Density and mean nearest-neighbour distance of crystals that contain tin

The table below lists the density and mean nearest-neighbour distance of 15 crystals that contain tin, calculated with PBEsol in the unnamed code. Unlike the other columns, the mean atomic mass is taken from the formula rather than from the calculations.

| crystal | density (g/cm³) | mean atomic mass (u) | mean nearest-neighbour distance (Å) |
|---|---|---|---|
| Sn3CO8 (R3m) | 3.0 | 41.3 | 1.676 |
| Zr3SnO8 (Cm) | 4.9 | 43.4 | 1.999 |
| Si5Ge2Sn2C (Imm2) | 4.3 | 53.5 | 2.318 |
| HfSnS4 (Cm) | 4.7 | 70.9 | 2.455 |
| Ge15Sn (P3m1) | 5.3 | 75.5 | 2.472 |
| Si2Ge3Sn5 (R3m) | 5.1 | 86.8 | 2.571 |
| AlSn (P6_3/mmc) | 4.3 | 72.8 | 2.667 |
| Sr6GeSnO2 (P4/mmm) | 4.8 | 74.9 | 2.729 |
| In2CuPd3Sn2 (Pmm2) | 9.6 | 106.2 | 2.733 |
| GaInSn4P2 (P-6m2) | 6.4 | 90.2 | 2.803 |
| In2AuSn2 (C222) | 9.0 | 132.8 | 2.838 |
| In2Au2SnSb (R3m) | 9.8 | 144.0 | 2.846 |
| MgSnPb2Te4 (P2/m) | 7.2 | 133.5 | 3.080 |
| HgSnPb2 (Cm) | 11.1 | 183.4 | 3.192 |
| BaSn (Cmcm) | 5.6 | 128.0 | 3.272 |

Where a crystal has a larger mean nearest-neighbour distance than another, its mean atomic mass is in most cases higher as well. Exceptions exist, such as BaSn compared with In2Au2SnSb. The mean nearest-neighbour distance of BaSn (3.272 Å) is larger than that of In2Au2SnSb (2.846 Å), but its mean atomic mass (128.0 u) is lower than 144.0 u. The same is seen when AlSn is compared with Ge15Sn. Although the mean nearest-neighbour distance of AlSn is larger (2.667 Å vs. 2.472 Å), the mean atomic mass of AlSn is lower, at 72.8 u compared with 75.5 u for Ge15Sn. The smallest mean nearest-neighbour distance is obtained for Sn3CO8 (1.676 Å) and the largest mean nearest-neighbour distance for BaSn (3.272 Å).